The lattice parameters c of crystals of space group P2_1/c that contain boron

The table below lists the lattice parameters c of 8 crystals of space group P2_1/c that contain boron, calculated with PBE in VASP. Unlike the other columns, the mean atomic mass is not calculated but simply read off from the formula.

| crystal | mean atomic mass (u) | c (Å) |
|---|---|---|
| CsBSe3 | 76.1 | 6.30 |
| HfB2O5 | 35.0 | 9.03 |
| CrB3P | 23.1 | 5.74 |
| VSiB3 | 22.3 | 5.94 |
| NiB3C | 20.6 | 5.67 |
| FeB3C | 20.1 | 6.12 |
| MnB3C | 19.9 | 5.74 |
| CaBHO3 | 16.6 | 8.20 |

Within this set of crystals, the mean atomic mass and the lattice parameter c vary without any clear connection between them.